Listed here are the maximum atomic spin moment, degree of spin polarisation near the Fermi level, Fermi velocity and density of states near the Fermi level of 6 crystals that contain cobalt, each value calculated with r2SCAN in VASP. Before the calculations, the crystal structures had been relaxed with PBEsol.

| crystal | structure | max. spin moment of an atom (μB) | degree of spin polarisation (%) | mean Fermi velocity (×10⁵ m/s) | DOS within 0.2 eV of the Fermi level (states/eV per atom) |
|---|---|---|---|---|---|
| AlCoRh | Pmmm | 2.200 | 50.2 | 4.952 | 0.587 |
| CoCuRu2 | Pmm2 | 1.826 | 4.2 | 2.882 | 0.965 |
| ZrGaCo2 | Heusler | 0.749 | 85.0 | 4.019 | 0.346 |
| Co2Ni | CdI2 type | 1.825 | 68.4 | 3.734 | 0.818 |
| MnFeCo | P3m1 | 2.543 | 0.1 | 2.600 | 1.113 |
| Sr2CoAg | P4/mmm | 1.629 | 39.6 | 3.469 | 0.635 |

The maximum atomic spin moment ranges from 0.749 μB for ZrGaCo2 to 2.543 μB for MnFeCo. I find that a larger maximum atomic spin moment usually goes with a lower degree of spin polarisation near the Fermi level here. I note AlCoRh and CoCuRu2 as one departure from the rule. The maximum atomic spin moment of AlCoRh (2.200 μB) is larger than that of CoCuRu2 (1.826 μB), and still its degree of spin polarisation near the Fermi level, 50.2 %, is higher than 4.2 %.